The table holds the maximum atomic spin moment and maximum gap near the Fermi level of 8 point defects in crystals that contain oxygen. All values are my own calculations with LDA, run in SIESTA 5.4.2. I used structures relaxed with PBEsol as input for these calculations.

\begin{tabular}{lrrrr}
\hline
crystal & crystal structure & defect & max. spin moment of an atom (μB) & max. gap near the Fermi level (eV) \\
\hline
BeO & P4\_2/mnm & 12.5\% N & 0.68 & 5.4 \\
ZrHfO4 & I-4m2 & Zr vacancy, cell of 29 atoms & 0.59 & 3.7 \\
ZrO2 & P2\_1/c & Nb-doped, cell of 24 atoms & 0.55 & 3.0 \\
CO2 & Ima2 & 6.25\% P & 0.72 & 2.6 \\
K2TaSbO6 & Fm-3m & middle pair of N dopants, cell of 40 atoms & 1.41 & 1.3 \\
Ta2O5 & Cmmm & 5\% N & 0.64 & 1.1 \\
Cs2NiO2 & I4/mmm & Pt-doped, cell of 25 atoms & 1.15 & 0.9 \\
Cr2O3 & R-3c & H interstitial, cell of 41 atoms & 2.83 & 0.8 \\
\hline
\end{tabular}

The H interstitial in Cr2O3 has the largest maximum atomic spin moment in the table, 2.83 μB, and Nb-doped ZrO2 the smallest, 0.55 μB. As a rule, a larger maximum gap near the Fermi level goes with a smaller maximum atomic spin moment in this table.

Compare BeO with 12.5% N with Nb-doped ZrO2: the first has the larger maximum gap near the Fermi level (5.4 eV against 3.0 eV) and still the larger maximum atomic spin moment (0.68 μB against 0.55 μB). Another case that does not fit is CO2 with 6.25% P compared with Ta2O5 with 5% N. The maximum gap near the Fermi level of CO2 with 6.25% P is larger (2.6 eV for CO2 with 6.25% P, 1.1 eV for Ta2O5 with 5% N), while its maximum atomic spin moment is larger (0.72 μB for CO2 with 6.25% P, 0.64 μB for Ta2O5 with 5% N).